This table gathers calculated values of mean nearest-neighbour distance and maximum zone-centre phonon frequency without LO shift for 15 crystals of two elements. The calculations used SevenNet-0 and were run in SevenNet.

```
crystal              mean nearest-neighbour distance (Å)  max. phonon at Γ, no LO shift (cm⁻¹)
Si3N4 (I-43d)                                     1.7550                                   916
TiO2 (Pbca)                                       1.8859                                   799
WS2 (Fd-3m)                                       2.4286                                   409
CoMo2 (I4/mcm)                                    2.4843                                   255
Li3P (P6/mmm)                                     2.4929                                   475
Ni3Cu (Cu3Au type)                                2.4954                                   262
SiSn (P3m1)                                       2.5606                                   403
Fe3Pd (Cu3Au type)                                2.6394                                   223
CoAg3 (Cmmm)                                      2.6533                                   212
MgRu2 (cubic Laves)                               2.7253                                   366
MgPd (CsCl type)                                  2.7603                                   187
GdS (rock salt)                                   2.8020                                   208
Zr3Au (Pm-3n)                                     2.8475                                   148
InBi (zinc blende)                                2.9659                                   116
Zr2Au (I4/mmm)                                    3.0094                                   191
```

Zr2Au shows the largest mean nearest-neighbour distance in the table, at 3.0094 Å, while Si3N4 shows the smallest, at 1.7550 Å. Crystals with a higher maximum zone-centre phonon frequency without LO shift tend to have a smaller mean nearest-neighbour distance. For SiSn and CoMo2 the pattern is reversed: SiSn leads in maximum zone-centre phonon frequency without LO shift (403 cm⁻¹ against 255 cm⁻¹), yet its mean nearest-neighbour distance is larger (2.5606 Å against 2.4843 Å). Another counterexample comes from MgRu2 and Fe3Pd. Although MgRu2 shows the higher maximum zone-centre phonon frequency without LO shift of the two, at 366 cm⁻¹ against 223 cm⁻¹, its mean nearest-neighbour distance is larger, with 2.7253 Å for MgRu2 and 2.6394 Å for Fe3Pd.